The table below lists minimum direct gap, ionisation energy and electron affinity for 7 sheets that contain sulfur. All values are calculated, using vdW-DF-C09 in SIESTA. All crystal structures come from an earlier relaxation with PBE+D3(BJ).

```
crystal                 form  minimum direct gap (eV)  ionisation energy (eV)  electron affinity (eV)
WMoS4               2 layers                     1.71                   5.384                   4.157
Ga2SeS              2 layers                     1.84                   5.686                   3.901
Al2Cu2Bi2S3Cl8  single layer                     1.44                   6.382                   4.942
Mo2SeS3         single layer                     1.72                   5.940                   4.221
Zr2Hf3S10           2 layers                     0.98                   6.290                   5.338
MnReS4          single layer                     1.04                   5.939                   4.942
In2SeS              2 layers                     1.27                   5.774                   4.528
```

There is a rough trend. A higher ionisation energy mostly comes with a larger electron affinity. It doesn't hold for every pair. Ga2SeS has an ionisation energy of 5.686 eV and WMoS4 one of 5.384 eV. Still, the electron affinity of Ga2SeS (3.901 eV) is smaller than that of WMoS4 (4.157 eV). Of all these crystals, Al2Cu2Bi2S3Cl8 has the highest ionisation energy and WMoS4 the lowest. The values are 6.382 eV and 5.384 eV.